Longitudinal speed of sound, transverse speed of sound, minimum direct gap and elastic constant C44 in a set of crystals that contain strontium

Using VASP 6.6.1 at the PBEsol level, I obtained the longitudinal speed of sound, transverse speed of sound, minimum direct gap and elastic constant C44 for 10 crystals that contain strontium, as tabulated below.

```
crystal	structure	longitudinal speed of sound (km/s)	transverse speed of sound (km/s)	minimum direct gap (eV)	C44 (GPa)
NaSr2AsI2	P-6m2	3.1	1.64	0.844	7
Sr2ZrPbO6	Fm-3m	6.1	3.31	2.743	56
CsSrBr3	cubic perovskite	2.9	1.53	4.367	4
SrZrAl2O6	P4/mmm	8.5	5.11	2.310	149
SrAlSnH	P3m1	4.4	2.73	1.220	33
Sr2BN2Cl	R-3m	4.7	2.26	2.929	12
SrTiAl2O6	P4/mmm	8.7	5.15	0.879	119
Sr6SnO8	Fm-3m	5.7	3.31	2.510	50
SrMg2As2	P-3m1	5.1	3.11	1.524	42
SrMg2Bi2	P-3m1	3.4	2.00	0.512	26
```

CsSrBr3 shows the largest minimum direct gap in the table, 4.367 eV, while SrMg2Bi2 shows the smallest, 0.512 eV. The elastic constant C44 does not follow the minimum direct gap in any clear way here.